## Computed Poisson's ratio and bulk modulus of crystals that contain hafnium

Using UPET 0.3.1 at the PET-MAD-S 1.6 level, we obtain the Poisson's ratio and bulk modulus of 10 crystals that contain hafnium, listed in the table.

| crystal | Poisson's ratio | bulk modulus (GPa) |
|---|---|---|
| Hf3Mo3C2N4 (P3m1) | 0.25 | 263.6 |
| ZrHf3N4 (Pm-3m) | 0.26 | 225.1 |
| Zr4HfV2N7 (Cm) | 0.27 | 224.5 |
| Hf5GeN8 (R-3m) | 0.31 | 221.0 |
| Hf2TiC3 (I4/mmm) | 0.18 | 220.0 |
| Zr2Hf2C3N (R-3m) | 0.21 | 219.6 |
| ZrHf3SiCN2 (Pm) | 0.26 | 195.5 |
| Hf2WMoSi4 (Pmm2) | 0.30 | 163.0 |
| HfAuGe (I4/mmm) | 0.36 | 145.1 |
| HfTi7Si8 (Pm) | 0.22 | 138.0 |

The Poisson's ratio does not follow the bulk modulus in any clear way across these crystals.